## Crystals of three elements compared by minimum optical phonon frequency, volume per atom and density

Calculations with rVV10 in Quantum ESPRESSO 7.5 give the minimum optical phonon frequency, volume per atom and density of the 9 crystals of three elements collected in the table. The mean atomic mass needs no calculation of this kind, since it follows from the formula alone.

\begin{tabular}{lrrrrr}
\hline
crystal & structure & min. optical phonon at Γ (cm⁻¹) & mean atomic mass (u) & volume per atom (Å³) & density (g/cm³) \\
\hline
Al2PN & R3m & 153.89 & 25 & 15.532 & 2.644 \\
NaYF4 & R-3m & 106.52 & 31 & 14.014 & 3.711 \\
SrRu2O6 & P-31m & 106.45 & 43 & 13.834 & 5.145 \\
TiPBr & P-6m2 & 11.59 & 53 & 23.440 & 3.749 \\
GeSb2S4 & R3m & 40.50 & 63 & 24.251 & 4.347 \\
Ge2SeS & Pmn2\_1 & 32.08 & 64 & 23.560 & 4.516 \\
Sc2Ge2Te5 & P-3m1 & -27.66 & 97 & 29.776 & 5.411 \\
Ge2Sb2Te5 & P-3m1 & -57.86 & 114 & 31.499 & 6.014 \\
GeBi2Te4 & R-3m & 14.87 & 143 & 33.827 & 7.020 \\
\hline
\end{tabular}

- By and large, the minimum optical phonon frequency falls as the mean atomic mass rises in this table, so that a higher mean atomic mass usually means a lower minimum optical phonon frequency.
- Not every pair fits, however. For Ge2SeS and TiPBr the mean atomic mass is 64 u and 53 u, and the minimum optical phonon frequency is 32.08 cm⁻¹ and 11.59 cm⁻¹, so the higher mean atomic mass here goes with the higher minimum optical phonon frequency.
- Looking down the column for minimum optical phonon frequency, we find the highest value for Al2PN (153.89 cm⁻¹) and the lowest for Ge2Sb2Te5 (-57.86 cm⁻¹).
- If we separate the 3 crystals that contain tellurium from the rest, we find a mean minimum optical phonon frequency of -23.55 cm⁻¹ for them and of 75.17 cm⁻¹ for the others.

A negative entry in this table of phonon frequencies should be read as an imaginary frequency, and it indicates that the structure is unstable in this form.